# Calculated volume per atom, isotopically pure lattice thermal conductivity at 300 K and density of crystals that contain nitrogen

We calculate the volume per atom, isotopically pure lattice thermal conductivity at 300 K and density of 10 crystals that contain nitrogen with PET-MAD-S 1.6, using UPET 0.3.1, and collect the results in the table below.

```
crystal	structure	volume per atom (Å³)	lattice thermal conductivity at 300 K, single isotopes (W/(m K))	density (g/cm³)
HfGe2N4	R3m	11.1	7.05	8.13
YScInN3	P3m1	12.8	9.44	6.28
AlIn3N4	P3m1	14.2	55.25	6.24
ZnGaNO	Pmc2_1	11.6	41.66	5.88
Ga3AlN4	P3m1	11.1	159.25	5.45
Al2GaInN4	P-42m	11.8	95.89	5.17
YAl2GaN4	P-42m	12.4	45.61	4.49
GaAl3N4	R3m	10.7	134.77	4.02
AlN	zinc blende	10.4	298.83	3.26
AlN	P4_2/mnm	10.8	205.26	3.15
```

The isotopically pure lattice thermal conductivity at 300 K and the density run in opposite directions, with a higher isotopically pure lattice thermal conductivity at 300 K generally going with a lower density. The tendency does not hold for Ga3AlN4 and YAl2GaN4. With an isotopically pure lattice thermal conductivity at 300 K of 159.25 W/(m K), Ga3AlN4 exceeds YAl2GaN4 (45.61 W/(m K)) in this respect, but its density of 5.45 g/cm³ is higher than that of YAl2GaN4, which is 4.49 g/cm³. AlN (zinc blende) has the highest isotopically pure lattice thermal conductivity at 300 K in the table (298.83 W/(m K)), and HfGe2N4 has the lowest isotopically pure lattice thermal conductivity at 300 K (7.05 W/(m K)). The mean isotopically pure lattice thermal conductivity at 300 K is 142.12 W/(m K) among the 7 crystals that contain aluminium and 19.38 W/(m K) among the others.

These calculations leave open whether all the crystals can be made, since some of them are known only from theory.